This screening covers 6 films that contain chromium. For each crystal, the maximum atomic spin moment and density of states near the Fermi level were computed at the LDA level using GPAW. The geometries used here come from an earlier relaxation with PBE.

```
crystal         crystal structure                    film  max. spin moment of an atom (μB)  DOS within 0.2 eV of the Fermi level (states/eV per atom)
Cr2SbAs(010)                    –  7 Å, Sb at the surface                              2.71                                                        0.8
Cr2AsP(010)                     –   7 Å, P at the surface                              2.50                                                        0.8
Nb5V3Cr2(100)                   –  8 Å, Cr at the surface                              1.68                                                        1.2
CrSi(001)                   P2_13                   9.2 Å                              1.24                                                        1.0
CrAs(010)                       –  7 Å, As at the surface                              2.58                                                        0.8
CrNi2S2(10-11)                  –  8 Å, Cr at the surface                              2.84                                                        0.6
```

Of all crystals listed, Nb5V3Cr2(100) has the highest density of states near the Fermi level (1.2 states/eV per atom). CrNi2S2(10-11) has the lowest density of states near the Fermi level (0.6 states/eV per atom). The maximum atomic spin moment generally decreases with increasing density of states near the Fermi level. This holds for most, though not necessarily all, of the crystals. An example against the trend is Nb5V3Cr2(100). Its density of states near the Fermi level of 1.2 states/eV per atom exceeds the 1.0 states/eV per atom of CrSi(001). Its maximum atomic spin moment of 1.68 μB is nonetheless larger than that of CrSi(001), which is 1.24 μB.